Density and volume per atom for crystals of space group P1 that contain sulfur

We start from a table of 11 crystals of space group P1 that contain sulfur. For each one it gives the density and volume per atom, as calculated with PBE in VASP 6.6.1.

```
crystal    density (g/cm³)  volume per atom (Å³)
Mg5ZnS6                3.0                 17.72
Be2S3                  2.4                 16.00
ScAsS                  4.0                 21.12
SnPb2S3                6.5                 26.83
MgCd2S3                3.8                 25.09
Cd2S                   5.3                 26.80
Mg3S2                  2.3                 19.93
Be3S5                  2.3                 16.71
Ti2GaS3                4.2                 17.32
ZnCd3Se3S              5.1                 27.22
Li3S2                  1.8                 15.62
```

If we order the crystals by volume per atom, the density mostly increases along the list as well. Check MgCd2S3 and Ti2GaS3 for yourself. MgCd2S3 has the larger volume per atom (25.09 Å³, against 17.32 Å³ for Ti2GaS3), yet its density (3.8 g/cm³) is lower than that of Ti2GaS3 (4.2 g/cm³). To find the density, divide the mean atomic mass by the volume per atom. If the mass is given in u and the volume in Å³, a factor of 1.6605 converts the result to g/cm³. Of the crystals in the table, SnPb2S3 has the highest density, 6.5 g/cm³, and Li3S2 the lowest, 1.8 g/cm³.

Measured volumes are usually slightly smaller than those from PBE, so densities from PBE tend to be slightly too low.